### Calculated density of states near the Fermi level and mean nearest-neighbour distance for crystals of four elements

Listed are 15 crystals of four elements with their density of states near the Fermi level and mean nearest-neighbour distance, as calculated in Quantum ESPRESSO 7.5 with PBE. The mean atomic mass was derived from the formula alone.

```
crystal	DOS within 0.2 eV of the Fermi level (states/eV per atom)	mean atomic mass (u)	mean nearest-neighbour distance (Å)
Mn6FeIrN2 (Fm-3m)	1.246	60.6	2.0248
NbPtIrMo5 (Pmm2)	1.223	120.0	2.5657
MnFePdPt (P4mm)	1.140	103.1	2.6620
Cs3NbAl2Si3 (P-62m)	0.972	70.0	3.0006
MnFeCoPd (P4mm)	0.912	69.0	2.5133
Rb2CrHgF6 (Fm-3m)	0.885	53.8	2.2654
Co2CuAuAs2 (P-4m2)	0.834	88.0	2.4139
Hf3CoRu2As3 (Amm2)	0.523	113.5	2.5442
LiScFe2O4 (P4/mmm)	0.433	28.4	2.0040
Zr2HfTiN4 (Pmm2)	0.372	58.1	2.2217
La2TiMoN4 (P-6m2)	0.262	59.7	2.2679
Ca2TiNbO6 (P4/mmm)	0.201	31.7	2.1095
WMoSi2Ge2 (Cmmm)	0.163	80.2	2.6444
Cs2CdHgH6 (Fm-3m)	0.131	58.5	2.3398
Al2GaAs2N (P3m1)	0.076	47.9	2.1966
```

Of the crystals listed, Cs3NbAl2Si3 had the largest mean nearest-neighbour distance, 3.0006 Å, and LiScFe2O4 the smallest mean nearest-neighbour distance, 2.0040 Å. Where the mean nearest-neighbour distance was larger, the mean atomic mass was mostly higher too. Cs3NbAl2Si3 and Hf3CoRu2As3 did not fit the tendency. Cs3NbAl2Si3 had the larger mean nearest-neighbour distance, 3.0006 Å against 2.5442 Å, and still the lower mean atomic mass, 70.0 u against 113.5 u. A similar mean nearest-neighbour distance (2.5133 Å for MnFeCoPd, 2.5442 Å for Hf3CoRu2As3) did not mean a similar mean atomic mass, which came out as 69.0 u and 113.5 u.

These results say nothing about whether each crystal can be made. Some of them exist only on paper.